# Calculated net spin moment per atom and band gap on the k-point mesh for crystals of space group P-1

For 10 crystals of space group P-1 we have calculated the net spin moment per atom and band gap on the k-point mesh with PBE+U, and the runs were done in VASP 6.6.1. The results are tabulated below. Gaps under 0.1 eV are given as zero.

```
crystal     net moment per atom (μB)  gap on the k-point mesh (eV)
K4CoPd3F12                       0.1                           0.0
Li3Mn4FeO8                       0.2                           0.0
Cr8Ag5O16                        0.7                           0.0
NbVO2F3                          0.0                           0.4
Li2V3HgO8                        0.2                           0.9
RbK3VO4                          0.1                           1.0
VMn2FeO6                         0.0                           1.1
MnAs3O9                          0.3                           1.1
NbFeO4                           0.0                           2.7
K4CaCo3F12                       0.5                           3.3
```

Averaged over the 4 crystals that contain vanadium, the net spin moment per atom is 0.1 μB. For the remainder the average is 0.3 μB. Sorting by band gap on the k-point mesh does not bring the net spin moment per atom into any recognisable order here.